Crystals of four elements: formation energies

The formation energies given here for 12 crystals of four elements are computed values. They come from r2SCAN calculations carried out with GPAW 26.7.0. The mean atomic mass is given for reference. It is obtained from the formula, not from the calculations.

| crystal | mean atomic mass (u) | formation energy (eV/atom) |
|---|---|---|
| InAg3Au3Sn (P3m1) | 143.51 | -0.0646 |
| In3Ni2Au3Pd4 (P3m1) | 123.20 | -0.2475 |
| CdCu2SnTe4 (Ama2) | 108.58 | -0.2674 |
| CdAg2SiTe4 (Aem2) | 108.33 | -0.1493 |
| AlGa7Sb4As4 (P3m1) | 81.36 | -0.3078 |
| HfZn3AlGa2 (C2/c) | 77.29 | -0.1847 |
| Al2Ga2SbAs3 (Cmm2) | 67.49 | -0.4432 |
| Nb3GeSnC3 (Pmm2) | 63.26 | 0.3177 |
| Ta2Nb2V3N7 (C2/m) | 57.04 | -1.0981 |
| HfTi2NbSi8 (Pm) | 49.32 | -0.5076 |
| YZnSiN3 (Cc) | 37.40 | -1.1945 |
| Ti2V2CN (C2/m) | 37.27 | -0.9373 |

Sorting by formation energy roughly sorts the crystals by mean atomic mass as well. Where the formation energy is higher, the mean atomic mass is usually higher. Compare Nb3GeSnC3 with CdCu2SnTe4. The formation energy is 0.3177 eV/atom for Nb3GeSnC3 and -0.2674 eV/atom for CdCu2SnTe4. The mean atomic mass, however, is 63.26 u for Nb3GeSnC3 and 108.58 u for CdCu2SnTe4, so that of Nb3GeSnC3 is lower.